I've put the volume per atom and formation energy of 11 crystals of four elements into the table below. The figures come from PET-OMAD-S calculations run in UPET. I worked out the mean atomic mass from each formula, so it isn't a product of the calculations.

```
crystal     structure  volume per atom (Å³)  mean atomic mass (u)  formation energy (eV/atom)
TiMoCN           P3m1                10.004                    42                       -0.65
NbVSiC            R3m                12.553                    46                       -0.51
Nb3VSiC3         P3m1                11.738                    49                       -0.61
ZrNbCN            R3m                11.464                    53                       -1.25
AlGaIn4N6        P3m1                13.962                    53                       -0.28
CsRbCu2S4        C2/m                32.398                    59                       -0.57
K4ZnBiAs          R3m                39.469                    72                       -0.38
AlIn2As2P       I-4m2                25.411                    73                       -0.27
Zr2SiGeTe8       Pmmm                30.387                   109                       -0.22
Au2HgSiTe4      I-42m                30.454                   142                        0.00
PdPtPbSb         P3m1                20.985                   158                       -0.34
```

Of all the crystals here, K4ZnBiAs has the largest volume per atom (39.469 Å³) and TiMoCN the smallest (10.004 Å³). In most cases a higher mean atomic mass goes with a larger volume per atom, although there are exceptions. There are exceptions, such as PdPtPbSb compared with CsRbCu2S4. The mean atomic mass is higher for PdPtPbSb, at 158 u rather than 59 u, and yet the volume per atom is smaller, at 20.985 Å³ rather than 32.398 Å³. If you take the 4 crystals that contain carbon, their mean volume per atom comes to 11.440 Å³, against 27.581 Å³ for the remainder.